# Elastic constant C33, elastic constant C44, Poisson's ratio and elastic constant C13 for a set of crystals that contain mercury

I run MACE-MPA-0 calculations in MACE for 18 crystals that contain mercury, and the table shows the resulting elastic constant C33, elastic constant C44, Poisson's ratio and elastic constant C13.

```
crystal        structure  C33 (GPa)  C44 (GPa)  Poisson's ratio  C13 (GPa)
ZnHgC2O6             R-3     118.66       14.7             0.39         68
ZrHgB2O6             R-3     120.47       12.3             0.39         75
Zn2HgO3             P3m1     203.40       16.7             0.39         76
AgHg4Pd4          I4/mmm     119.31       33.5             0.38         80
Zn3HgTe2S2          P3m1      87.62       10.4             0.38         28
MgHgSn2As4           I-4      54.16       16.6             0.37         40
Cd4HgSe2S3           R3m      73.21       11.3             0.37         32
Mg8Hg4TeSe4S7       P3m1      74.09       12.8             0.36         34
CdHgSeS             P3m1      79.32       11.6             0.36         30
MgHgS2               R3m      83.57       14.0             0.36         35
Hg7Se5S2             R3m      72.21       11.2             0.35         27
Cd2Hg2TeS3          P3m1      72.50       11.7             0.35         28
Zn2Hg2SeS3           R3m     106.91       17.2             0.34         35
HgCdTe2           P4/mmm      68.77       13.6             0.33         29
Hg3Te2Se            P3m1      66.00       12.2             0.33         23
Mg3Hg2Se5          I-4m2      51.38       22.9             0.33         35
Be3HgSeS3           P3m1     181.49       32.0             0.29         48
Mn6Hg2CN          P4/mmm     201.31       86.4             0.24         82
```

The elastic constant C44 is highest for Mn6Hg2CN, at 86.4 GPa, and lowest for Zn3HgTe2S2, at 10.4 GPa. On the whole, the elastic constant C44 rises with the elastic constant C13: where the elastic constant C13 is higher, the elastic constant C44 tends to be higher too.

ZrHgB2O6 and Zn2Hg2SeS3 go against this: ZrHgB2O6 has the higher elastic constant C13 (75 GPa against 35 GPa), yet its elastic constant C44 is lower, 12.3 GPa against 17.2 GPa. Another exception comes from ZnHgC2O6 and Mg3Hg2Se5. The elastic constant C13 of ZnHgC2O6 is higher, at 68 GPa compared with 35 GPa for Mg3Hg2Se5, but ZnHgC2O6 still shows an elastic constant C44 of 14.7 GPa, which is lower than the 22.9 GPa of Mg3Hg2Se5.